Using UPET 0.3.1 at the PET-OMat-S level, the maximum zone-centre phonon frequency without LO shift, elastic constant C12 and elastic constant C11 were obtained for 12 crystals that contain palladium. They are listed below.

| crystal | max. phonon at Γ, no LO shift (cm⁻¹) | C12 (GPa) | C11 (GPa) |
|---|---|---|---|
| PdAs2O6 (P-31m) | 677.7 | 131 | 300 |
| Li3Fe3PdO8 (R-3m) | 561.0 | 77 | 254 |
| Pd3Pt3Si2Ge (P-62m) | 388.9 | 183 | 255 |
| ThAl8Pd4 (I4/mmm) | 374.8 | 76 | 226 |
| CoPdRu2Si8 (R3m) | 358.6 | 126 | 193 |
| PdPt2Mo3Si3 (P3m1) | 342.3 | 188 | 189 |
| Fe2Ni2Pd5Si (P4/mmm) | 316.6 | 102 | 224 |
| Co4PdPt (R-3m) | 271.1 | 145 | 290 |
| NiPdGe (P3m1) | 253.8 | 168 | 209 |
| MgPd (CsCl type) | 234.5 | 98 | 86 |
| Mn2Pd5Pt (P4/mmm) | 208.3 | 128 | 182 |
| Au5Pd3Sn8 (P-3m1) | 178.4 | 74 | 88 |

On the whole, the elastic constant C11 is higher where the maximum zone-centre phonon frequency without LO shift is higher. Compare ThAl8Pd4 with Co4PdPt: the maximum zone-centre phonon frequency without LO shift is 374.8 cm⁻¹ and 271.1 cm⁻¹ respectively, so ThAl8Pd4 has the higher maximum zone-centre phonon frequency without LO shift, yet its elastic constant C11 is lower (226 GPa against 290 GPa). Likewise, CoPdRu2Si8 and Fe2Ni2Pd5Si do not follow the pattern. CoPdRu2Si8 has the higher maximum zone-centre phonon frequency without LO shift, 358.6 cm⁻¹ against 316.6 cm⁻¹. Its elastic constant C11, however, is lower than the one obtained for Fe2Ni2Pd5Si: 193 GPa compared with 224 GPa.